Calculated band gap and mean nearest-neighbour distance of crystals of space group R-3

Here we have calculated the band gap and mean nearest-neighbour distance for 10 crystals of space group R-3, using WC as the method and SIESTA as the program, and collected the results in a table. The mean atomic mass in the table is not a result of the calculations. It follows directly from the chemical formula.

```
crystal    band gap (eV)  mean atomic mass (u)  mean nearest-neighbour distance (Å)
AlInTe3              0.0                104.92                                2.813
BaSnB2O6             3.5                 37.37                                1.589
AlInS3               1.3                 47.60                                2.440
Sn                   0.0                118.71                                2.872
Li2NbVO6             1.3                 25.37                                1.908
AlInSe3              0.0                 75.74                                2.586
MgTiO3               3.6                 24.03                                1.905
ScInO3               3.0                 41.55                                2.077
CaLa2MnO6            1.9                 46.88                                2.031
AlInO3               2.4                 37.96                                1.952
```

If we separate the crystals that contain oxygen from the others, we find a mean band gap of 2.6 eV for these 6 and 0.3 eV for the remaining ones. As a rule of thumb for this table, a larger band gap mostly comes with a smaller mean nearest-neighbour distance, even if not every pair of crystals follows it. We should not expect the rule to hold for every pair. For ScInO3 and Li2NbVO6, the band gap values are 3.0 eV and 1.3 eV, so ScInO3 has the larger one, but the mean nearest-neighbour distance values are 2.077 Å and 1.908 Å, and the mean nearest-neighbour distance of ScInO3 is larger.